Formation energy, minimum optical phonon frequency and band gap results for crystals that contain gallium

This record gives calculated formation energy, minimum optical phonon frequency and band gap for 8 crystals that contain gallium. The calculations were run in the unnamed code with PBEsol.

| crystal | formation energy (eV/atom) | min. optical phonon at Γ (cm⁻¹) | band gap (eV) |
|---|---|---|---|
| ScGa2N3 (Imm2) | −0.898 | 162.0 | 2.40 |
| GaNi5P (P4/mmm) | −0.496 | 146.2 | 0.00 |
| Ga2In5P7 (R3m) | −0.238 | 32.0 | 0.58 |
| YGaO3 (C2/m) | −2.780 | 112.1 | 2.87 |
| ThGa2C (R-3m) | 0.125 | −245.1 | 0.00 |
| GaInSb2 (P3m1) | −0.064 | 30.9 | 0.00 |
| Ga5InAs2N8 (P-42m) | −0.011 | −253.8 | 0.00 |
| GaInS3 (C2/m) | −0.534 | −86.2 | 0.27 |

As a rule, where the minimum optical phonon frequency was higher, the formation energy was lower. Against the tendency, Ga2In5P7 shows a higher minimum optical phonon frequency than GaInS3 (32.0 cm⁻¹ vs. −86.2 cm⁻¹), while its formation energy is higher (−0.238 eV/atom vs. −0.534 eV/atom). The highest minimum optical phonon frequency in the table belonged to ScGa2N3, at 162.0 cm⁻¹, and the lowest to Ga5InAs2N8, at −253.8 cm⁻¹.

Negative entries in the phonon frequency table represented imaginary frequencies, which showed that the structure was not stable in this form.